# Computed net spin moments per atom for crystals that contain nickel

The table below lists the net spin moments per atom of 7 crystals that contain nickel, calculated at the PBEsol level with Quantum ESPRESSO 7.5. The mean atomic mass is not a calculated result but follows directly from the chemical formula.

| crystal | mean atomic mass (u) | net moment per atom (μB) |
|---|---|---|
| Mn2NiAgSb2 (R3m) | 87 | 1.5 |
| FeNi6Pt (Fm-3m) | 75 | 0.9 |
| MnFeCo5Ni (P4/mmm) | 58 | 1.4 |
| NaTlNiF4 (I4mm) | 52 | 0.3 |
| Sr3Ni2O5 (Immm) | 46 | 0.1 |
| InNi2SbO6 (R3) | 45 | 0.0 |
| KNiF3 (cubic perovskite) | 31 | 0.0 |

In general, a larger net spin moment per atom goes along with a higher mean atomic mass in this set. Not all pairs follow the trend. For MnFeCo5Ni, the net spin moment per atom is larger than for FeNi6Pt (1.4 μB against 0.9 μB), while the mean atomic mass of MnFeCo5Ni (58 u) is lower than that of FeNi6Pt (75 u).